Debye temperature, Poisson's ratio and minimum direct gap across crystals of four elements

I ran PBEsol calculations in the unnamed plane-wave code for 9 crystals of four elements, and the table collects their Debye temperature, Poisson's ratio and minimum direct gap. These calculations say nothing about whether every crystal listed here can actually be made, and some are known only on paper.

```
crystal	structure	elastic Debye temperature (K)	Poisson's ratio	minimum direct gap (eV)
Li2TaNbO6	P4/m	627.56	0.229	2.366
Cs2CuAuO2	C2/m	116.12	0.358	1.228
Al2CuAsS2	I-4m2	388.94	0.312	0.866
Ga2CuPS2	I-4m2	384.49	0.293	0.415
LiAl2AgS4	I-4	328.96	0.334	2.854
AlB2SbP2	P3m1	565.09	0.218	0.565
Mg2Cd2TeSe3	R3m	193.10	0.359	0.783
K3NaSe2O8	P-3m1	309.96	0.257	3.820
Sr2NbAlO6	P4/mmm	660.72	0.235	1.143
```

The highest Poisson's ratio in the table belongs to Mg2Cd2TeSe3 (0.359), the lowest to AlB2SbP2 (0.218). Sorting by Debye temperature puts the crystals roughly, but not exactly, in order of falling Poisson's ratio. Al2CuAsS2 does not fit the trend. Compared with K3NaSe2O8, its Debye temperature is higher (388.94 K against 309.96 K), while its Poisson's ratio is higher (0.312 against 0.257). The 3 crystals that contain copper have a mean Poisson's ratio of 0.321. The others average 0.272.